Listed here are 12 crystals of space group P6_3/mmc, each with its density of states near the Fermi level, density and mean nearest-neighbour distance as calculated in Quantum ESPRESSO 7.5 at the PBE level.

```
crystal  DOS within 0.2 eV of the Fermi level (states/eV per atom)  density (g/cm³)  mean nearest-neighbour distance (Å)
AlP                                                          0.149              2.4                                 2.36
Al3Ge                                                        0.465              3.7                                 2.87
TiC                                                          0.127              4.1                                 2.09
AlSb                                                         0.615              4.3                                 2.72
Sc2In                                                        1.376              4.9                                 2.99
Zr2AlC                                                       0.330              5.3                                 2.49
ScCd3                                                        0.625              7.3                                 3.07
PdSb                                                         0.694              7.5                                 2.68
Nb2GaC                                                       0.439              7.6                                 2.35
Nb2InC                                                       0.462              8.1                                 2.41
Mn3Ir                                                        1.108             12.7                                 2.46
Ta2InC                                                       0.425             12.9                                 2.40
```

On the whole, the mean nearest-neighbour distance follows the density of states near the Fermi level: where the density of states near the Fermi level is higher, the mean nearest-neighbour distance tends to be larger too. The tendency does not hold for Mn3Ir and Al3Ge. Although the density of states near the Fermi level of Mn3Ir is higher (1.108 states/eV per atom against 0.465 states/eV per atom), its mean nearest-neighbour distance is smaller than that of Al3Ge (2.46 Å against 2.87 Å). The same happens with Nb2GaC and Zr2AlC: although the density of states near the Fermi level of Nb2GaC is higher (0.439 states/eV per atom compared with 0.330 states/eV per atom), the mean nearest-neighbour distance of Nb2GaC is smaller, at 2.35 Å against 2.49 Å for Zr2AlC. The mean nearest-neighbour distance ranges from 2.09 Å for TiC up to 3.07 Å for ScCd3.